**Effective electron mass and band gap for a set of crystals of space group P3m1**

Here are 8 crystals of space group P3m1 with their effective electron mass and band gap. None of these numbers were measured. They come from GFN1-xTB calculations run in tblite.

```json
[
  {"crystal": "W4TeS7", "electron mass (mₑ)": 0.926, "band gap (eV)": 0.79},
  {"crystal": "ZrSi3C4", "electron mass (mₑ)": 3.223, "band gap (eV)": 0.88},
  {"crystal": "AlB3N4", "electron mass (mₑ)": 2.094, "band gap (eV)": 1.19},
  {"crystal": "HfSi4GeC6", "electron mass (mₑ)": 3.848, "band gap (eV)": 1.25},
  {"crystal": "W2Se3S", "electron mass (mₑ)": 0.615, "band gap (eV)": 1.40},
  {"crystal": "GeC5", "electron mass (mₑ)": 0.902, "band gap (eV)": 1.69},
  {"crystal": "Si9GePb2C12", "electron mass (mₑ)": 0.500, "band gap (eV)": 2.19},
  {"crystal": "Si7GeC8", "electron mass (mₑ)": 0.599, "band gap (eV)": 2.53}
]
```

The band gap ranges from 0.79 eV for W4TeS7 up to 2.53 eV for Si7GeC8. Sort the crystals by band gap, and the effective electron mass mostly falls as you go. HfSi4GeC6 and W4TeS7 go against the trend. The band gap is 1.25 eV for HfSi4GeC6 and 0.79 eV for W4TeS7. But the effective electron mass is 3.848 mₑ for HfSi4GeC6 and 0.926 mₑ for W4TeS7, so it is larger for HfSi4GeC6.